Computed volume per atom and band gap on the k-point mesh for crystals of four elements

The following 10 crystals of four elements are shown with volume per atom and band gap on the k-point mesh. The calculations used PBE+U and were run in VASP. A gap below 0.1 eV counts as zero. The mean atomic mass was not calculated with the other values. It is taken from the formula.

| crystal | structure | volume per atom (Å³) | mean atomic mass (u) | gap on the k-point mesh (eV) |
|---|---|---|---|---|
| EuTl3Sb2As | P6_3/mmc | 35.2 | 154.79 | 0.0 |
| Ba2YMn3O8 | P4/mmm | 13.3 | 46.88 | 0.0 |
| CaGd2Tl2Cu13 | R-3m | 16.3 | 88.30 | 0.0 |
| NaNiW2O8 | P-3m1 | 15.7 | 48.11 | 0.0 |
| Li4Mn5Sn3O16 | Cm | 11.4 | 32.66 | 0.2 |
| PrFe4Co3O12 | Im-3 | 10.5 | 36.65 | 0.4 |
| CrNiAgO4 | P2_1/m | 12.0 | 40.37 | 0.7 |
| V2InSe2O10 | P1 | 15.8 | 35.64 | 1.1 |
| MgZn3Cr8O16 | Cm | 10.9 | 31.87 | 3.0 |
| Sr2Mg2NiF10 | C2/m | 12.8 | 31.50 | 5.8 |

Where the mean atomic mass is higher, the band gap on the k-point mesh is mostly smaller. Compare CrNiAgO4 and Li4Mn5Sn3O16. The mean atomic mass is higher for CrNiAgO4 (40.37 u) than for Li4Mn5Sn3O16 (32.66 u). The band gap on the k-point mesh is larger for CrNiAgO4 (0.7 eV) than for Li4Mn5Sn3O16 (0.2 eV). For mean atomic mass, MgZn3Cr8O16 and Sr2Mg2NiF10 are close, at 31.87 u and 31.50 u. For band gap on the k-point mesh they are far apart, at 3.0 eV and 5.8 eV.